## Computed maximum gap near the Fermi level and substitution energy: point defects in crystals that contain selenium

For this exercise we took 6 point defects in crystals that contain selenium and calculated their maximum gap near the Fermi level and substitution energy with r2SCAN, using GPAW. The results are in the table.

| crystal | crystal structure | defect | max. gap near the Fermi level (eV) | substitution energy (eV) |
|---|---|---|---|---|
| SnPb3Se4 | Pmn2_1 | Ge-doped, cell of 32 atoms | 0.25 | 1.08 |
| CuAg2PSe4 | I-4 | As-doped, cell of 40 atoms | 0.41 | 0.26 |
| CaHgGeSe3 | P-6 | Al-doped, cell of 36 atoms | 0.72 | -1.53 |
| Zn2CdSe3 | P3m1 | Al-doped, cell of 24 atoms | 1.13 | 1.00 |
| Re2MoSe4 | P1 | W-doped, cell of 28 atoms | 1.15 | 0.25 |
| PtSe2 | – | Hf-doped, sheet, cell of 36 atoms | 1.29 | -2.76 |

The substitution energy was highest for Ge-doped SnPb3Se4 at 1.08 eV and lowest for Hf-doped PtSe2 at -2.76 eV. Next we compared the substitution energy with the maximum gap near the Fermi level. Crystals with a higher substitution energy mostly had a smaller maximum gap near the Fermi level, though not in every case. Not all crystals followed this. Compared with As-doped CuAg2PSe4, Al-doped Zn2CdSe3 had a higher substitution energy, 1.00 eV against 0.26 eV, and still a larger maximum gap near the Fermi level, 1.13 eV against 0.41 eV.